Calculated Debye temperature, minimum optical phonon frequency, bulk modulus and formation energy of crystals that contain phosphorus

The table lists the Debye temperature, minimum optical phonon frequency, bulk modulus and formation energy of 15 crystals that contain phosphorus. All values were calculated with SevenNet-l3i5 in SevenNet 0.13.0.

| crystal | elastic Debye temperature (K) | min. optical phonon at Γ (cm⁻¹) | bulk modulus (GPa) | formation energy (eV/atom) |
|---|---|---|---|---|
| NbReP (Pnma) | 285.3 | 78 | 283 | −0.61 |
| Ta2NbP3 (P-62m) | 471.0 | 110 | 199 | −0.98 |
| TiMoP2 (Imm2) | 478.3 | 175 | 165 | −0.97 |
| TaNbP2 (Pmma) | 285.6 | −85 | 160 | −0.62 |
| B4P3N (P-43m) | 967.6 | 343 | 158 | −0.30 |
| PtP2 (C2/c) | 278.2 | 84 | 95 | −0.64 |
| AlIn2P2N (Imm2) | 313.3 | 68 | 82 | −0.24 |
| Al3AsP2 (P3m1) | 439.8 | 79 | 81 | −0.60 |
| GaAlP2 (P-4m2) | 432.2 | 123 | 80 | −0.54 |
| Al3As2P (Imm2) | 381.9 | 96 | 75 | −0.55 |
| BaFe2AsP (I4mm) | 302.3 | 79 | 74 | −0.73 |
| Mg3Si2GeP6 (C2) | 365.5 | 84 | 67 | −0.34 |
| Li6AsPO8 (P23) | 552.8 | 86 | 63 | −2.05 |
| SiGeP2O (Cc) | 320.9 | 84 | 26 | −0.59 |
| SiGeP2O (P2_1) | 316.7 | 80 | 24 | −0.59 |

The formation energy and the bulk modulus show no clear relation in this table. The phonon table uses negative values for imaginary frequencies. Such a frequency shows that the structure would not stay in this form.